**Crystals that contain manganese: calculated net spin moment per atom and formation energy**

For 11 crystals that contain manganese, the net spin moment per atom and formation energy given below were calculated with PBE+U using VASP.

| crystal | structure | net moment per atom (μB) | formation energy (eV/atom) |
|---|---|---|---|
| Eu2Mn12Co5 | R-3m | 0.14 | 0.185 |
| MnCu2O4 | Imma | 0.51 | -1.211 |
| MnCo3O6 | Cmmm | 0.00 | -1.399 |
| MnCoNiO4 | Imma | 0.29 | -1.573 |
| RbMnSe2O6 | P6_3mc | 0.40 | -1.621 |
| V6Mn2NiO18 | P-1 | 0.44 | -2.231 |
| SrLuMn4O7 | Cc | 0.08 | -2.516 |
| V2MnBe2O6 | Pnnm | 0.82 | -2.591 |
| Ba3Mn2WO9 | P6_3/mmc | 0.53 | -2.632 |
| La2YMn2O7 | Cmcm | 0.00 | -3.119 |
| NaHf2MnF11 | C2/m | 0.33 | -3.838 |

The 3 crystals that contain cobalt have a mean net spin moment per atom of 0.14 μB, the others one of 0.39 μB. In this table, the formation energy and the net spin moment per atom show no clear relation.